## Volume per atom, density, formation energy and band gap of crystals that contain chlorine

Using GPAW with PBE, we calculated the volume per atom, density, formation energy and band gap of 9 crystals that contain chlorine. The table summarises these values.

| crystal | volume per atom (Å³) | density (g/cm³) | formation energy (eV/atom) | band gap (eV) |
|---|---|---|---|---|
| K4Br3Cl (Cmmm) | 31.7 | 2.83 | -1.8067 | 3.987 |
| Pb2ClOF (Cmme) | 21.8 | 7.38 | -1.5788 | 2.579 |
| LiAgBrCl (P4/mmm) | 21.9 | 4.36 | -1.0423 | 1.061 |
| Cs2Zn2Br3Cl3 (P-6m2) | 31.9 | 3.87 | -1.4413 | 3.528 |
| Li2Ag2BrCl3 (Pmm2) | 20.8 | 4.15 | -1.0851 | 2.018 |
| K2WBr5Cl (I4mm) | 31.8 | 4.04 | -1.1390 | 0.000 |
| GaAgAsCl (I2_12_12_1) | 26.5 | 4.52 | -0.3147 | 0.396 |
| Rb2PdCl4 (P4/mmm) | 34.1 | 2.91 | -1.4364 | 1.556 |
| HfBrCl (P4/nmm) | 22.2 | 7.32 | -0.6121 | 0.000 |

Crystals with a larger band gap mostly have a lower formation energy, although this is a tendency rather than a strict rule. Not every pair follows this. Although LiAgBrCl has a larger band gap than K2WBr5Cl (1.061 eV against 0.000 eV), its formation energy is higher (-1.0423 eV/atom against -1.1390 eV/atom).